# Calculated transverse speed of sound and density for crystals of three elements

The table lists the transverse speed of sound and density of 8 crystals of three elements, calculated with PBE in Quantum ESPRESSO.

| crystal | structure | transverse speed of sound (km/s) | density (g/cm³) |
|---|---|---|---|
| MnTlF3 | cubic perovskite | 1.883 | 6.602 |
| LiIn2Pd | Heusler | 1.830 | 7.800 |
| LiInS | P4/mmm | 2.143 | 3.817 |
| Ge2PbSe3 | P-3m1 | 2.383 | 6.521 |
| TiBeCo2 | Heusler | 4.003 | 6.666 |
| Rb2WBr6 | Fm-3m | 1.036 | 4.486 |
| TiNiSi | half-Heusler | 4.251 | 5.157 |
| MgZnO2 | P4/mmm | 4.147 | 5.100 |

The highest density belongs to LiIn2Pd, the lowest to LiInS. The density does not follow the transverse speed of sound in any clear way here.